# Density, effective hole mass and band gap of crystals that contain aluminium

This table summarizes calculated values of density, effective hole mass and band gap for 7 crystals that contain aluminium. Each value comes from PBE, as implemented in SIESTA. It is typical of PBE to give volumes somewhat larger than measured, leading to densities that are slightly too low.

```
crystal,density (g/cm³),hole mass (mₑ),band gap (eV)
LuTa2AlO8 (P2),8.258,1.9,3.609
AlB5Sb6 (Cm),5.468,0.2,0.361
Al2GaIn4P7 (R3m),3.893,0.2,0.755
ZrAl2PbO6 (P-3m1),5.847,1.5,0.781
TaAlPb2O6 (Amm2),9.486,0.5,1.508
La2ScAlO6 (I4/m),6.012,1.0,3.526
Al2GaSb3 (I-4m2),4.430,0.1,0.616
```

- A larger effective hole mass generally goes along with a larger band gap in this set.
- Not every pair follows this pattern. Although AlB5Sb6 has a larger effective hole mass than Al2GaSb3, 0.2 mₑ versus 0.1 mₑ, its band gap of 0.361 eV is smaller than that of Al2GaSb3, which is 0.616 eV.
- Among these crystals, LuTa2AlO8 has the largest band gap, at 3.609 eV, while AlB5Sb6 has the smallest, at 0.361 eV.